# Calculated maximum atomic spin moment and formation energy of crystals that contain vanadium

The maximum atomic spin moment and formation energy of 9 crystals that contain vanadium were calculated with PBE+U by means of VASP 6.6.1. The values are reported in the table below.

| crystal | max. spin moment of an atom (μB) | formation energy (eV/atom) |
|---|---|---|
| VAg3F8 (Cmcm) | 1.0 | −2.076 |
| K2Ta6VO18 (C2/m) | 1.0 | −3.171 |
| KVAgO3 (Cmcm) | 1.1 | −1.821 |
| Ba2TaVO6 (I4/mmm) | 1.8 | −3.267 |
| Mg2VAlO5 (Cc) | 1.9 | −2.951 |
| Cs2KV2F9 (P6_3/mmc) | 1.9 | −3.193 |
| V2Cr2O5F7 (C2) | 2.7 | −2.586 |
| Li3VCr3O8 (C2/m) | 2.9 | −2.401 |
| Sr5V2Mn3O15 (P1) | 3.0 | −2.642 |

The formation energy and the maximum atomic spin moment do not appear to be related in any clear way for the crystals listed here.